Crystals of space group P-43m that contain antimony: formation energy, Poisson's ratio, transverse speed of sound and elastic constant C44

Each row of the table is one of 7 crystals of space group P-43m that contain antimony. The columns give the formation energy, Poisson's ratio, transverse speed of sound and elastic constant C44 from LDA calculations. CP2K was used for all of them.

\begin{tabular}{lrrrr}
\hline
crystal & formation energy (eV/atom) & Poisson's ratio & transverse speed of sound (km/s) & C44 (GPa) \\
\hline
In4SbP3 & -0.152 & 0.3006 & 2.4 & 37.32 \\
Al3GaSb4 & -0.183 & 0.2570 & 2.6 & 41.38 \\
Ga4Sb3P & -0.175 & 0.2484 & 2.6 & 46.50 \\
In4Sb3P & -0.108 & 0.2963 & 2.1 & 31.04 \\
Al4SbAs3 & -0.397 & 0.2589 & 3.2 & 50.74 \\
GaIn3Sb4 & -0.110 & 0.2918 & 2.0 & 29.77 \\
Ga4SbAs3 & -0.259 & 0.2491 & 2.7 & 50.30 \\
\hline
\end{tabular}

The formation energy and the transverse speed of sound tend to move in opposite directions. A higher formation energy mostly comes with a lower transverse speed of sound. In4Sb3P and GaIn3Sb4 do not fit the tendency. In4Sb3P has a higher formation energy (−0.108 eV/atom, against −0.110 eV/atom for GaIn3Sb4). Its transverse speed of sound is higher all the same (2.1 km/s, against 2.0 km/s). Among the crystals that contain indium, 3 in all, the mean formation energy is −0.123 eV/atom. Among the remaining ones it is −0.254 eV/atom.